Crystals of space group P6_3/mmc: mean nearest-neighbour distance, density, density of states near the Fermi level and phonon-limited resistivity at 300 K

The table below lists the mean nearest-neighbour distance, density, density of states near the Fermi level and phonon-limited resistivity at 300 K of 8 crystals of space group P6_3/mmc, all calculated with r2SCAN in the unnamed code.

| crystal | mean nearest-neighbour distance (Å) | density (g/cm³) | DOS within 0.2 eV of the Fermi level (states/eV per atom) | resistivity from phonons at 300 K (μΩ cm) |
|---|---|---|---|---|
| Ti2In | 2.7696 | 6.3 | 1.2 | 78.48 |
| NbIr3 | 2.7349 | 18.8 | 0.3 | 8.74 |
| Cu3Au | 2.5756 | 12.4 | 0.3 | 3.69 |
| Cu | 2.5281 | 9.2 | 0.3 | 1.98 |
| Zr2InN | 2.4862 | 7.4 | 0.4 | 30.91 |
| Hf2InN | 2.4542 | 12.1 | 0.3 | 23.89 |
| Ti2InN | 2.3146 | 6.5 | 0.5 | 34.03 |
| V2GeC | 2.1767 | 6.6 | 0.6 | 29.32 |

The highest phonon-limited resistivity at 300 K in the table belongs to Ti2In (78.48 μΩ cm), and the lowest to Cu (1.98 μΩ cm). Where the phonon-limited resistivity at 300 K is higher, the density of states near the Fermi level is mostly higher as well, though not in every case. It does not hold for Zr2InN against V2GeC: phonon-limited resistivity at 300 K 30.91 μΩ cm against 29.32 μΩ cm, but density of states near the Fermi level 0.4 states/eV per atom against 0.6 states/eV per atom, so the density of states near the Fermi level of Zr2InN is lower. Mean phonon-limited resistivity at 300 K: 41.83 μΩ cm for the 4 crystals that contain indium, 10.93 μΩ cm for all the others.